I calculated the band gap and lattice parameter a of 15 crystals of space group P3m1 that contain selenium with PBE, running SIESTA 5.4.2, and set out the values in the table below. With PBE, one should expect band gaps that are usually smaller than the measured ones.

<table>
<tr><th>crystal</th><th>band gap (eV)</th><th>a (Å)</th></tr>
<tr><td>Mg2Hg4Te3Se3</td><td>0.0</td><td>4.5407</td></tr>
<tr><td>Hg4TeSeS2</td><td>0.0</td><td>4.3738</td></tr>
<tr><td>Hg2SeS</td><td>0.0</td><td>4.3356</td></tr>
<tr><td>ZnCd3Se4</td><td>0.7</td><td>4.2853</td></tr>
<tr><td>MgCdSeS</td><td>1.7</td><td>4.2473</td></tr>
<tr><td>Mg3Zn2CdSe6</td><td>1.3</td><td>4.2308</td></tr>
<tr><td>MnHgSeS</td><td>0.0</td><td>4.2290</td></tr>
<tr><td>BaBeSe2</td><td>1.1</td><td>4.2127</td></tr>
<tr><td>ZnHg2SeS2</td><td>0.0</td><td>4.1665</td></tr>
<tr><td>Zn4TeSeS2</td><td>0.4</td><td>4.0283</td></tr>
<tr><td>PtTeSe</td><td>0.0</td><td>3.9579</td></tr>
<tr><td>Mg2Zn4SeS5</td><td>1.9</td><td>3.9373</td></tr>
<tr><td>CoPd3Te2SeS</td><td>0.0</td><td>3.9117</td></tr>
<tr><td>Zn3SeC</td><td>0.0</td><td>3.7049</td></tr>
<tr><td>Be3CdSe2S2</td><td>2.2</td><td>3.6887</td></tr>
</table>

I have looked for a pattern linking lattice parameter a and band gap in these data and found none that is clear. The largest lattice parameter a in the table belongs to Mg2Hg4Te3Se3 and the smallest to Be3CdSe2S2. With a lattice parameter a of 3.7049 Å, Zn3SeC is very close to Be3CdSe2S2 at 3.6887 Å. The band gap, on the other hand, is 0.0 eV for Zn3SeC and 2.2 eV for Be3CdSe2S2. The 5 crystals that contain mercury have a mean lattice parameter a of 4.3291 Å, the others one of 4.0205 Å.